Band gaps of crystals of four elements

I calculated the band gaps of 8 crystals of four elements with HSE06@PBE in GPAW 26.7.0, and the results are in the table below. Before these calculations, the structures had been relaxed with PBE. The mean atomic mass needs no calculation of this kind, since it follows from the formula of each crystal.

| crystal | structure | band gap (eV) | mean atomic mass (u) |
|---|---|---|---|
| Al4Sb2AsP | Pmm2 | 1.244 | 57.17 |
| CdPbTeSe | R3m | 0.515 | 131.55 |
| KLiTa2O6 | R3 | 4.515 | 50.39 |
| Li2MgC2O6 | R-3 | 6.606 | 14.38 |
| Mg2Cd2HgTe5 | P3m1 | 0.957 | 111.20 |
| ZnCd2HgTe4 | I-4 | 0.986 | 125.15 |
| LuBi2ClO4 | P4/mmm | 2.484 | 86.55 |
| SiGe2SnS8 | C2 | 2.614 | 45.71 |

Looking down the columns, the crystals with the higher mean atomic mass usually have the smaller band gap. This does not hold for KLiTa2O6 and SiGe2SnS8. Although KLiTa2O6 has a higher mean atomic mass, 50.39 u against 45.71 u, its band gap of 4.515 eV is larger than the 2.614 eV of SiGe2SnS8. If you separate the 3 crystals that contain oxygen from the others, the mean band gap comes to 4.535 eV for them and 1.263 eV for the rest.